## Computed lattice parameter a and density: crystals with the cubic perovskite structure

Each row of the table below is one of 12 crystals with the cubic perovskite structure. The columns give the lattice parameter a and density, which we calculated with PW91 in Quantum ESPRESSO.

```json
[
  {"crystal": "TaAgO3", "a (Å)": 3.98, "density (g/cm³)": 8.86},
  {"crystal": "PbTiO3", "a (Å)": 3.96, "density (g/cm³)": 8.08},
  {"crystal": "CsBiO3", "a (Å)": 4.41, "density (g/cm³)": 7.57},
  {"crystal": "KTaO3", "a (Å)": 4.01, "density (g/cm³)": 6.88},
  {"crystal": "CaHfO3", "a (Å)": 4.10, "density (g/cm³)": 6.43},
  {"crystal": "LiTaO3", "a (Å)": 3.95, "density (g/cm³)": 6.37},
  {"crystal": "SrSnO3", "a (Å)": 4.10, "density (g/cm³)": 6.11},
  {"crystal": "GeSnO3", "a (Å)": 4.05, "density (g/cm³)": 5.98},
  {"crystal": "BaTiO3", "a (Å)": 4.02, "density (g/cm³)": 5.97},
  {"crystal": "CaSnO3", "a (Å)": 4.06, "density (g/cm³)": 5.13},
  {"crystal": "NaNbO3", "a (Å)": 3.97, "density (g/cm³)": 4.33},
  {"crystal": "CaTiO3", "a (Å)": 3.88, "density (g/cm³)": 3.86}
]
```

The lattice parameter a was largest for CsBiO3 at 4.41 Å and smallest for CaTiO3 at 3.88 Å. In this set of crystals, the lattice parameter a told us little about the density. We saw no clear pattern between them. The lattice parameter a alone did not fix the density. For example, PbTiO3 (3.96 Å) and NaNbO3 (3.97 Å) were very close in lattice parameter a, but their density values, 8.08 g/cm³ and 4.33 g/cm³, were clearly apart. The mean lattice parameter a was 3.95 Å for the 3 crystals that contain titanium and 4.07 Å for all the others.